## Substitution energy, distance to the site's neighbours and change in volume per atom of point defects in crystals that contain niobium

This page collects the calculated substitution energy, distance to the site's neighbours and change in volume per atom of 8 point defects in crystals that contain niobium, obtained with PET-MAD-S 1.6 in UPET.

```
crystal,crystal structure,defect,substitution energy (eV),mean distance to neighbours (Å),change in volume (%)
Nb2WCN2,P3m1,"Cl-doped, cell of 24 atoms",3.8,2.38,2.977
NbTe2,C2/m,"Bi-doped, cell of 27 atoms",1.3,2.92,-1.064
Ti4Nb3Al9,P4/mmm,"Mg-doped, cell of 32 atoms",1.2,2.87,0.893
TaNbCN,P3m1,"B-doped, cell of 36 atoms",1.1,2.28,0.596
TaNbC,C2/m,"P-doped, +1.5% biaxial strain in the (11-20) plane, cell of 24 atoms",1.0,2.34,1.805
NbAl10W,P312,"Ge-doped, cell of 36 atoms",0.7,2.81,0.105
Nb6SnPb,Pm-3,"In-doped, cell of 32 atoms",0.6,2.98,0.070
Zr3NbN4,Cmmm,"F-doped, cell of 32 atoms",0.0,2.46,0.953
```

At 2.98 Å, the distance to the site's neighbours of In-doped Nb6SnPb is the largest in the table. At 2.28 Å, that of B-doped TaNbCN is the smallest. In most cases, a crystal with a larger distance to the site's neighbours has a smaller change in volume per atom. Compare Cl-doped Nb2WCN2 and B-doped TaNbCN: the distance to the site's neighbours of Cl-doped Nb2WCN2 is larger (2.38 Å against 2.28 Å), but its change in volume per atom is larger (2.977 % against 0.596 %).